Band gap, density and volume per atom of crystals that contain selenium

Here are 9 crystals that contain selenium. The columns show band gap, density and volume per atom. These are calculated values. The method is r2SCAN+rVV10, and the program is the unnamed code.

| crystal | structure | band gap (eV) | density (g/cm³) | volume per atom (Å³) |
|---|---|---|---|---|
| Zn5PbTe3Se3 | P3m1 | 0.000 | 5.84 | 27.321 |
| Pt2Re2Te7Se | P3m1 | 0.000 | 9.49 | 25.306 |
| MoSnSe2S2 | P3m1 | 0.000 | 5.60 | 21.593 |
| HfWTe2Se2 | P3m1 | 0.000 | 8.46 | 25.359 |
| Pb6Te3SeS2 | Pmmm | 0.402 | 7.97 | 30.715 |
| SnSeS | P2/m | 1.068 | 5.14 | 24.752 |
| In2Se3 | Pnma | 1.210 | 5.16 | 30.008 |
| SnSeS | C2/m | 1.227 | 5.14 | 24.737 |
| Zn5TeSe3S | Imm2 | 1.603 | 5.25 | 22.867 |

The density and the band gap tend to move in opposite directions. A higher density usually comes with a smaller band gap. An exception is Zn5TeSe3S compared with SnSeS (P2/m). Its density is higher: 5.25 g/cm³ versus 5.14 g/cm³. Its band gap is larger: 1.603 eV versus 1.068 eV.